Crystals of space group I4/mmm that contain germanium: volume per atom and density of states near the Fermi level

Calculations with WC in GPAW give the volume per atom and density of states near the Fermi level of the 11 crystals of space group I4/mmm that contain germanium shown in the table. The mean atomic mass follows from the formula alone and is not computed.

```
crystal,mean atomic mass (u),volume per atom (Å³),DOS within 0.2 eV of the Fermi level (states/eV per atom)
LaAu2Ge2,135.62,20.6,0.3
LaPd2Ge2,99.40,19.1,0.6
LaRu2Ge2,97.26,18.5,0.5
LaRh2Ge2,98.00,18.4,0.6
SrCu2Ge2,71.99,18.2,0.3
LaCu2Ge2,82.25,17.7,0.3
SrNi2Ge2,70.05,17.4,0.6
CaCu2Ge2,62.49,17.1,0.3
LaNi2Ge2,80.31,17.0,0.8
LaCo2Ge2,80.41,16.7,0.9
YNi2Ge2,70.31,15.7,0.7
```

A higher mean atomic mass mostly goes with a larger volume per atom in this table. Compare LaCo2Ge2 and SrNi2Ge2: the mean atomic mass is 80.41 u for LaCo2Ge2 and 70.05 u for SrNi2Ge2, so LaCo2Ge2 has the higher mean atomic mass. Its volume per atom, however, is smaller: 16.7 Å³ against 17.4 Å³.

Split the table into the 3 crystals that contain nickel and the rest. The mean volume per atom is 16.7 Å³ for the first group and 18.3 Å³ for the second. At one end of the volume per atom range stands LaAu2Ge2 with 20.6 Å³. At the other end stands YNi2Ge2 with 15.7 Å³.